## Calculated minimum direct gap and mean nearest-neighbour distance of crystals of space group Pm-3m

The table below lists the minimum direct gap and mean nearest-neighbour distance of 7 crystals of space group Pm-3m. All values were calculated with r2SCAN in VASP.

```
crystal  minimum direct gap (eV)  mean nearest-neighbour distance (Å)
Ca3SnO                     0.153                                 2.61
Ca3AsN                     1.078                                 2.57
Mg3TeC                     1.175                                 2.42
ScIn3N4                    1.189                                 2.32
Hf3TiO8                    1.970                                 2.14
Mg3AsN                     2.065                                 2.27
YAl3N4                     2.208                                 2.18
```

There is a general tendency for a larger mean nearest-neighbour distance to go with a smaller minimum direct gap. Do not expect it to hold for every pair. The trend does not hold for Mg3AsN compared with Hf3TiO8. Although Mg3AsN has the larger mean nearest-neighbour distance, 2.27 Å against 2.14 Å, its minimum direct gap of 2.065 eV is larger than the 1.970 eV of Hf3TiO8.